# Computed mean nearest-neighbour distance and density across crystals that contain lithium

This section collects mean nearest-neighbour distance and density for 11 crystals that contain lithium. The values are results of PET-OMAD-S calculations carried out with UPET 0.3.1. Unlike the other columns, the mean atomic mass is taken from the formula and not from the calculations.

```json
[
  {"crystal": "LiAuF6", "structure": "R-3", "mean nearest-neighbour distance (Å)": 1.9277, "mean atomic mass (u)": 39.7, "density (g/cm³)": 5.2},
  {"crystal": "LiZr2BiO6", "structure": "P4/mmm", "mean nearest-neighbour distance (Å)": 2.2012, "mean atomic mass (u)": 49.4, "density (g/cm³)": 6.0},
  {"crystal": "Li2HgSiSe4", "structure": "Aem2", "mean nearest-neighbour distance (Å)": 2.3779, "mean atomic mass (u)": 69.8, "density (g/cm³)": 4.9},
  {"crystal": "Li2CuAgS2", "structure": "P-4m2", "mean nearest-neighbour distance (Å)": 2.4476, "mean atomic mass (u)": 41.6, "density (g/cm³)": 4.5},
  {"crystal": "LiGe", "structure": "I4_1/a", "mean nearest-neighbour distance (Å)": 2.5957, "mean atomic mass (u)": 39.8, "density (g/cm³)": 4.0},
  {"crystal": "NaLiSe", "structure": "half-Heusler", "mean nearest-neighbour distance (Å)": 2.7851, "mean atomic mass (u)": 36.3, "density (g/cm³)": 2.7},
  {"crystal": "LiCl", "structure": "CsCl type", "mean nearest-neighbour distance (Å)": 2.7970, "mean atomic mass (u)": 21.2, "density (g/cm³)": 2.1},
  {"crystal": "LiMg2Ga", "structure": "Heusler", "mean nearest-neighbour distance (Å)": 2.8605, "mean atomic mass (u)": 31.3, "density (g/cm³)": 2.9},
  {"crystal": "KLiTe2", "structure": "P6_3/mmc", "mean nearest-neighbour distance (Å)": 3.0170, "mean atomic mass (u)": 75.3, "density (g/cm³)": 3.7},
  {"crystal": "KLiI2", "structure": "P4/mmm", "mean nearest-neighbour distance (Å)": 3.2949, "mean atomic mass (u)": 75.0, "density (g/cm³)": 3.5},
  {"crystal": "CaLi", "structure": "CsCl type", "mean nearest-neighbour distance (Å)": 3.4094, "mean atomic mass (u)": 23.5, "density (g/cm³)": 1.3}
]
```

There is a general tendency for the mean nearest-neighbour distance to be smaller in crystals whose density is higher. Against this trend, KLiTe2 has a higher density than NaLiSe (3.7 g/cm³ versus 2.7 g/cm³), and still the mean nearest-neighbour distance of KLiTe2 is larger: 3.0170 Å against 2.7851 Å. The comparison of KLiI2 with LiCl also runs against the tendency. Although the density of KLiI2 is higher (3.5 g/cm³ against 2.1 g/cm³), its mean nearest-neighbour distance of 3.2949 Å is larger than the 2.7970 Å found for LiCl. Of all entries, CaLi shows the lowest density, 1.3 g/cm³, and LiZr2BiO6 the highest, 6.0 g/cm³.